Calculated mean nearest-neighbour distance and surface energy of films that contain silicon

The values below are calculated, not measured. They give the mean nearest-neighbour distance and surface energy of 11 films that contain silicon, from SevenNet-l3i5 runs in SevenNet 0.13.0.

| crystal | crystal structure | film | mean nearest-neighbour distance (Å) | surface energy (J/m²) |
|---|---|---|---|---|
| MgSiO3(100) | C2/m | 15.5 Å | 1.7843 | 0.926 |
| Pt2SiGe(100) | Pmn2_1 | 7.3 Å | 2.4341 | 1.083 |
| WMoSi4(010) | Cmmm | 3.9 Å | 2.5682 | 1.208 |
| CoIrSi4(11-20) | R-3m | 3.9 Å | 2.2790 | 1.275 |
| TaSi2(0001) | P6_222 | 4.4 Å | 2.6380 | 1.601 |
| Ta2NbSi6(001) | C222 | 6.6 Å | 2.6153 | 1.729 |
| CaZrCo4Si4(010) | C2/m | 5.7 Å | 2.3406 | 1.800 |
| HfTiSi2(100) | Pmn2_1 | 5.5 Å | 2.5559 | 1.874 |
| SiO2(001) | P4_12_12 | 7.1 Å | 1.5898 | 1.904 |
| LaRu2Si2(101) | I4/mmm | 3.9 Å | 2.4650 | 1.994 |
| HfVSi4(010) | Amm2 | 5.4 Å | 2.5156 | 2.000 |

In this table, the surface energy and the mean nearest-neighbour distance show no clear relation. HfTiSi2(100) and SiO2(001) are close in surface energy, with 1.874 J/m² and 1.904 J/m². In mean nearest-neighbour distance they are far apart, at 2.5559 Å and 1.5898 Å.